Tabulated formation energy and mean nearest-neighbour distance for crystals of space group I4/mmm that contain palladium

In the table that follows, 9 crystals of space group I4/mmm that contain palladium are listed together with their formation energy and mean nearest-neighbour distance, as calculated with PBEsol in VASP. The column of mean atomic masses is derived from the formulae and does not depend on the calculations.

\begin{tabular}{lrrr}
\hline
crystal & mean atomic mass (u) & formation energy (eV/atom) & mean nearest-neighbour distance (Å) \\
\hline
Ag4Hg4Pd & 148.9 & -0.035 & 2.83 \\
BaCaPd4Bi4 & 143.9 & -0.427 & 2.92 \\
BaCaPd4Sb4 & 109.0 & -0.637 & 2.84 \\
BaCaPd4As4 & 90.3 & -0.735 & 2.70 \\
LuPd2Si2 & 88.8 & -0.944 & 2.50 \\
NaPd3 & 85.6 & 0.085 & 2.79 \\
Ba3PdO4 & 72.8 & -2.170 & 2.28 \\
BaCaPd4P4 & 72.7 & -0.828 & 2.56 \\
Mn2Fe2Co10NiPd & 61.0 & 0.057 & 2.44 \\
\hline
\end{tabular}

- The largest mean nearest-neighbour distance in the table is found for BaCaPd4Bi4 (2.92 Å), and the smallest mean nearest-neighbour distance for Ba3PdO4 (2.28 Å).
- Crystals with a higher mean atomic mass tend to have a larger mean nearest-neighbour distance as well.
- The tendency does not hold for Ag4Hg4Pd and BaCaPd4Bi4. Here Ag4Hg4Pd has the higher mean atomic mass (148.9 u, against 143.9 u for BaCaPd4Bi4), but its mean nearest-neighbour distance, 2.83 Å, is smaller than the 2.92 Å found for BaCaPd4Bi4.
- In the series BaCaPd4P4 2.56 Å, BaCaPd4As4 2.70 Å, BaCaPd4Sb4 2.84 Å, BaCaPd4Bi4 2.92 Å, in which a single element is replaced by the next one down its group, the mean nearest-neighbour distance rises at each step.